Crystals that contain hafnium, with calculated mean nearest-neighbour distance, formation energy and maximum zone-centre phonon frequency without LO shift

The following values of mean nearest-neighbour distance, formation energy and maximum zone-centre phonon frequency without LO shift were obtained by calculation for 14 crystals that contain hafnium. All calculations used PET-OMat-S as implemented in UPET.

```
crystal,mean nearest-neighbour distance (Å),formation energy (eV/atom),"max. phonon at Γ, no LO shift (cm⁻¹)"
Hf2VC3 (C2/m),2.191,-0.74,741
HfNbC2 (P-6m2),2.310,-0.16,649
Hf2Ti2MoN5 (I4mm),2.154,-1.47,612
Hf2Ti2NbN5 (R3m),2.189,-1.61,546
Zr2Hf3CrN6 (P2/m),2.212,-1.56,540
HfCoNiSi2 (P4/nmm),2.374,-0.75,509
HfTiCoSi2 (I-4m2),2.467,-0.59,507
LaHfN2 (P4/mmm),2.454,-1.28,499
Zr3HfN4 (P4/mmm),2.267,-1.81,484
HfNbSi2 (Immm),2.648,-0.41,363
HfNiSiGe (Pm),2.474,-0.35,351
HfNbSiGe (Pmmm),2.657,-0.34,333
Zr3Hf2Pb (P-6m2),3.142,-0.03,171
BaSrHf2Au4Bi4 (R3m),2.955,-0.36,123
```

Of all entries, Zr3Hf2Pb has the largest mean nearest-neighbour distance (3.142 Å) and Hf2Ti2MoN5 the smallest (2.154 Å). A higher maximum zone-centre phonon frequency without LO shift mostly goes together with a smaller mean nearest-neighbour distance in this table. Compared with Hf2Ti2MoN5, Hf2VC3 has a higher maximum zone-centre phonon frequency without LO shift, 741 cm⁻¹ against 612 cm⁻¹. Its mean nearest-neighbour distance, however, is larger: 2.191 Å against 2.154 Å.